Table of crystals that contain mercury with density and volume per atom

The following table holds density and volume per atom of 12 crystals that contain mercury, as computed with PBE in VASP 6.6.1. The mean atomic mass follows from the formula of each crystal and is no output of the calculations.

```
crystal,structure,density (g/cm³),volume per atom (Å³),mean atomic mass (u)
ZnCd2Hg2Te5,R3m,6.284,35.129,132.9
Mn2HgTe3,Imm2,5.734,33.462,115.5
CdHg4Se4S,Imm2,7.032,29.816,126.3
Hg2SeS,P6_3mc,7.355,28.912,128.1
CdHg3Se2S2,P3m1,6.780,28.664,117.0
ZnCdHgSe3,P3m1,6.073,28.041,102.5
Mg5Hg3Se4S4,R3m,4.595,26.367,73.0
Mg3HgSe2S2,Cm,3.989,25.787,61.9
Cu2HgSnSe4,I-42m,6.173,25.631,95.3
MgHgS2,P3m1,4.805,24.968,72.3
ZnCu4HgSi2Se8,C2,5.532,22.663,75.5
Hg2Ir2O7,Fd-3m,10.753,12.601,81.6
```

We see a general tendency for a higher mean atomic mass to go with a larger volume per atom. Compare Hg2Ir2O7 with Mg3HgSe2S2: the mean atomic mass of Hg2Ir2O7 is higher (81.6 u against 61.9 u), and still its volume per atom is smaller, at 12.601 Å³ against 25.787 Å³.

The comparison of Hg2SeS with Mn2HgTe3 yields a further exception. Here Hg2SeS shows the higher mean atomic mass, 128.1 u against 115.5 u for Mn2HgTe3, and still its volume per atom is smaller, namely 28.912 Å³ rather than 33.462 Å³. Averaged over the 4 crystals that contain cadmium, the volume per atom is 30.413 Å³, against 25.049 Å³ for the rest. For the volume per atom, ZnCd2Hg2Te5 leads the table with 35.129 Å³, and Hg2Ir2O7 comes last with 12.601 Å³.